Volume per atom and formation energy of crystals of space group Pm

This table covers 12 crystals of space group Pm. It gives their volume per atom and formation energy, calculated with PET-MAD-S 1.6. The program was UPET. Mean atomic mass comes from the chemical formula alone, not from the calculations.

```
crystal	volume per atom (Å³)	mean atomic mass (u)	formation energy (eV/atom)
GaIn2N3	14.1	56.90	-0.25
TiMo3Ge8	15.8	76.40	-0.18
Zr3Ti5Si8	15.9	46.11	-0.85
Al2Ga4SbP2N3	16.2	46.55	-0.39
AuB3P3	16.5	46.05	0.12
GaIn3AsN3	17.0	66.39	-0.05
InAu	21.9	155.89	-0.17
Si2Sn	24.6	58.29	0.14
Ga2InAs3	24.7	79.84	-0.40
Zn2Hg2Te2SeS	27.9	112.27	-0.43
AlGa2InSb3As	28.9	90.18	-0.24
Cs2SnPbBr3Cl3	37.1	93.78	-1.64
```

The highest formation energy belongs to Si2Sn, at 0.14 eV/atom. The lowest formation energy belongs to Cs2SnPbBr3Cl3, at −1.64 eV/atom. Sorting by formation energy gives no clear order in the mean atomic mass. The calculations describe each crystal but not its preparation. Some of these crystals are purely theoretical.